### Aluminium-doped crystals: calculated change in volume per atom and distance to the site's neighbours

The table lists change in volume per atom and distance to the site's neighbours for 17 aluminium-doped crystals, all calculated at the PET-MAD-S 1.6 level with UPET.

\begin{tabular}{lrrrr}
\hline
crystal & crystal structure & defect & change in volume (\%) & mean distance to neighbours (Å) \\
\hline
Si2GeN4 & Imma & Al-doped, cell of 28 atoms & -0.534 & 1.96 \\
TaSiC2 & P3m1 & Al-doped, cell of 48 atoms & 0.581 & 2.02 \\
CdSnO3 & R-3 & Al-doped, cell of 40 atoms & -2.934 & 2.05 \\
NbN & NiAs type & Al-doped, cell of 36 atoms & -1.192 & 2.16 \\
Cd2Hg2SeS3 & R3m & Al-doped, cell of 32 atoms & -1.633 & 2.35 \\
Si3Ge5 & R3m & Al-doped, cell of 32 atoms & 0.750 & 2.43 \\
SiGe2C & Pmm2 & Al-doped, cell of 32 atoms & 4.790 & 2.43 \\
SiGe3 & R3m & Al-doped, cell of 64 atoms & 0.120 & 2.44 \\
ZnSnAsP & Pmm2 & Al-doped, cell of 32 atoms & 0.479 & 2.44 \\
Si3Ge & Cmcm & Al-doped, +2.4\% biaxial strain in the (010) plane, cell of 32 atoms & 0.483 & 2.44 \\
Cd3HgSe4 & P3m1 & Al-doped, cell of 32 atoms & -1.167 & 2.46 \\
Mg2CdAsP & P3m1 & Al-doped, cell of 30 atoms & -0.827 & 2.47 \\
Cr3Si & Pm-3n & Al-doped, cell of 32 atoms & 0.819 & 2.54 \\
Si3GeSn4 & R3m & Al-doped, +1\% biaxial strain in the (0001) plane, cell of 32 atoms & 0.153 & 2.54 \\
SnPbSeS & R3m & Al-doped, cell of 28 atoms & -1.104 & 2.58 \\
ZnAu2SnTe4 & I-42m & Al-doped, cell of 32 atoms & -1.782 & 2.65 \\
WSi2 & I4/mmm & Al-doped, cell of 27 atoms & 0.931 & 2.65 \\
\hline
\end{tabular}

Here the change in volume per atom gives no useful hint about the distance to the site's neighbours.